## Calculated elastic constant C12, formation energy and transverse speed of sound of crystals of three elements

For 17 crystals of three elements, the elastic constant C12, formation energy and transverse speed of sound are given in the following table. The values were obtained from calculations with MACE-MPA-0 in MACE.

```
crystal             C12 (GPa)  formation energy (eV/atom)  transverse speed of sound (km/s)
Li2CeP2 (P4/nmm)           11                     -0.8940                               2.6
KInS2 (I4/mcm)             15                     -0.9203                               2.0
Y2Al5In (I4/mmm)           24                     -0.3927                               3.4
LiMgH2 (P4/mmm)            24                     -0.0649                               4.5
ZnSe3C (R-3c)              40                      0.2304                               1.5
PdPt3Sb8 (R-3)             58                     -0.4397                               2.1
CdGeN2 (R3m)               65                      0.2508                               2.5
ScPdSi (P-62m)             68                     -0.9798                               3.3
Hf5P4C (R-3m)              77                     -1.1692                               2.8
Hf2InN (P6_3/mmc)          81                     -1.0373                               2.6
Ti2InGe (P6_3/mmc)         82                     -0.2014                               2.2
HfRuN (P3m1)               96                     -0.5994                               2.0
ZrTaC (P3m1)               98                     -0.5875                               2.2
Ti3Si3N8 (P-6)            106                     -1.1427                               3.6
ThB2C (R-3m)              119                     -0.5665                               3.2
LiCrRu2 (Heusler)         120                      0.1086                               2.8
NbWMo2 (Heusler)          191                     -0.1034                               3.2
```

The elastic constant C12 does not follow the transverse speed of sound in any clear way for the crystals listed here.